The table lists the outward shift of the neighbours, maximum atomic spin moment and maximum shift of a host atom of 9 point defects in crystals that contain oxygen. All values were calculated with r2SCAN in the unnamed plane-wave code.

| crystal | crystal structure | defect | mean outward shift of neighbours (Å) | max. spin moment of an atom (μB) | max. shift of a host atom (Å) |
|---|---|---|---|---|---|
| MgZnO2 | P3m1 | Zn vacancy (site 3 of 3), cell of 47 atoms | 0.11 | 0.3 | 0.135 |
| CrAg2O2 | P-3m1 | Ag-on-Cr antisite, cell of 35 atoms | 0.21 | 2.3 | 0.218 |
| LiLa2FeO6 | R-3 | Fe-on-Li antisite, cell of 40 atoms | -0.16 | 3.0 | 0.226 |
| HfVO4 | P2_1 | O vacancy (site 4 of 4), cell of 23 atoms | 0.19 | 1.4 | 0.252 |
| Si3SnO8 | Immm | Si vacancy (site 1 of 2), cell of 47 atoms | 0.23 | 0.4 | 0.259 |
| Y2TaNbO8 | C2 | Y vacancy (site 2 of 2), cell of 23 atoms | 0.17 | 0.6 | 0.311 |
| HfTi2VO8 | Cmm2 | O vacancy (site 4 of 4), cell of 23 atoms | 0.34 | 1.4 | 0.406 |
| Os3Sn15O14 | Cm | Sn vacancy (site 5 of 11), cell of 31 atoms | 0.20 | 0.3 | 0.439 |
| NaMgBO3 | C2/c | B vacancy, cell of 35 atoms | -0.05 | 0.9 | 0.516 |

The maximum shift of a host atom is largest for the B vacancy in NaMgBO3 and smallest for the Zn vacancy in MgZnO2. No clear relation between the maximum atomic spin moment and the maximum shift of a host atom is apparent in these data.